# Crystals of space group Immm compared by density, formation energy and mean nearest-neighbour distance

The density, formation energy and mean nearest-neighbour distance of 8 crystals of space group Immm were calculated with r2SCAN, using VASP, and are collected in the table. Unlike the other columns, the mean atomic mass comes directly from the formula.

```
crystal     mean atomic mass (u)  density (g/cm³)  formation energy (eV/atom)  mean nearest-neighbour distance (Å)
GaSnF5                     40.49            4.266                      -2.625                                1.952
GaSnCl5                    52.24            3.100                      -1.069                                2.409
Ca3Ga8                     61.64            4.820                      -0.516                                2.691
Al3GaTe3Se                 76.55            5.319                      -0.275                                2.783
GaSnBr5                    83.99            4.179                      -0.819                                2.577
BiSbS3                     85.38            5.582                      -0.031                                2.629
InSb                      118.29            7.144                      -0.039                                3.043
SrLa3Bi2                  153.72            7.222                      -0.820                                3.370
```

The extremes of mean nearest-neighbour distance are SrLa3Bi2 with 3.370 Å and GaSnF5 with 1.952 Å. There is a general tendency for the mean nearest-neighbour distance to increase with the density. Compare GaSnF5 with GaSnCl5: the density is 4.266 g/cm³ and 3.100 g/cm³ respectively, so GaSnF5 has the higher density, yet its mean nearest-neighbour distance is smaller (1.952 Å against 2.409 Å).